Computed values for crystals of space group P4/mmm: effective electron mass, shear modulus and elastic constant C11

This table gives calculated values of the effective electron mass, shear modulus and elastic constant C11 for 8 crystals of space group P4/mmm. The calculations were carried out with PBEsol in the unnamed plane-wave code.

| crystal | electron mass (mₑ) | shear modulus (GPa) | C11 (GPa) |
|---|---|---|---|
| BaCaSn2O6 | 0.2 | 87.61 | 296.9 |
| BaSn2PbO6 | 0.2 | 90.33 | 285.4 |
| Mg5ZnSe6 | 0.3 | 44.21 | 125.8 |
| K3Ta2NbO9 | 0.4 | 125.78 | 442.1 |
| Ba3ZrHf2O9 | 0.5 | 103.23 | 336.4 |
| LaYGa2O6 | 0.5 | 107.21 | 345.9 |
| Ca2ZrTiO6 | 0.6 | 96.47 | 301.4 |
| Sr2ZrTiO6 | 0.6 | 103.96 | 310.1 |

As a rule, though not without exceptions, the crystals whose shear modulus is higher are also those whose elastic constant C11 is higher. Not every pair follows this rule. With 90.33 GPa against 87.61 GPa, BaSn2PbO6 has a higher shear modulus than BaCaSn2O6, but its elastic constant C11 is lower: 285.4 GPa compared with 296.9 GPa. The values of shear modulus span the interval between Mg5ZnSe6, at 44.21 GPa, and K3Ta2NbO9, at 125.78 GPa.